This table covers 13 crystals of the Cu3Au type. Their Debye temperature and Fermi velocity were calculated in Quantum ESPRESSO at the PBEsol level.

| crystal | elastic Debye temperature (K) | mean Fermi velocity (×10⁵ m/s) |
|---|---|---|
| Au3Pb | 75.69 | 8.8 |
| MgCd3 | 155.75 | 12.4 |
| ZrHg3 | 186.94 | 4.0 |
| Ag3Hg | 194.57 | 13.2 |
| CuAu3 | 195.60 | 8.2 |
| Ag3Au | 219.82 | 10.8 |
| Ag3As | 228.99 | 9.6 |
| HgPd3 | 232.37 | 3.5 |
| NbCd3 | 304.55 | 4.9 |
| Cu3Sn | 309.67 | 10.8 |
| AlCu3 | 393.06 | 10.2 |
| Al3Cu | 423.89 | 12.8 |
| ZnNi3 | 431.77 | 2.4 |

Comparing Debye temperature with Fermi velocity across the table reveals no clear pattern. Ag3As and HgPd3 have nearly the same Debye temperature (228.99 K and 232.37 K) but clearly different Fermi velocities (9.6 ×10⁵ m/s and 3.5 ×10⁵ m/s).